Data on volume per atom, bulk modulus, elastic constant C11 and transverse speed of sound for crystals that contain titanium

Listed below are 13 crystals that contain titanium with their volume per atom, bulk modulus, elastic constant C11 and transverse speed of sound, all calculated with rigid-ion Morse in LAMMPS 22 Jul 2025.

```
crystal     structure  volume per atom (Å³)  bulk modulus (GPa)  C11 (GPa)  transverse speed of sound (km/s)
Zr4TiO10         R-3m                  10.8               285.5     456.19                             4.863
TiSiO4          I-4m2                  10.2               224.4     340.99                             4.839
SrCaTi2O6      P4/mmm                  11.7               172.9     269.66                             4.688
Zr2TiSiO8         I-4                  10.5               247.3     451.68                             4.521
TiSiO4          P-3m1                  20.0               107.2     152.85                             4.271
ZrTiO4          I-4m2                  12.9               193.9     426.65                             4.201
Ba2CaTi3O9      P-3m1                  12.4               166.3     313.51                             4.074
Ba2SrTi3O9      P-3m1                  12.6               164.4     311.14                             3.956
CaTiAl2O6      P4/mmm                  10.0               195.6     241.79                             3.876
Mg4TiSnO8       F-43m                  11.2               150.9     197.74                             3.848
BaSrTiSnO6      F-43m                  13.1               159.9     250.98                             3.825
Ca3TiCoO6        R-3c                  12.2               113.2     180.46                             3.759
Ba3Ti2SnO9     P4/mmm                  13.2               159.3     240.07                             3.753
```

Values of transverse speed of sound range from 3.753 km/s for Ba3Ti2SnO9 up to 4.863 km/s for Zr4TiO10. Transverse speed of sound and bulk modulus tend to rise together here: where the transverse speed of sound is higher, the bulk modulus is usually higher too. For TiSiO4 (P-3m1) (transverse speed of sound 4.271 km/s, bulk modulus 107.2 GPa) and CaTiAl2O6 (transverse speed of sound 3.876 km/s, bulk modulus 195.6 GPa), the tendency fails: the higher transverse speed of sound belongs to TiSiO4 (P-3m1), yet its bulk modulus is lower. Crystals that contain tin, 3 in all, reach a mean transverse speed of sound of 3.809 km/s. The remaining ones come to 4.305 km/s.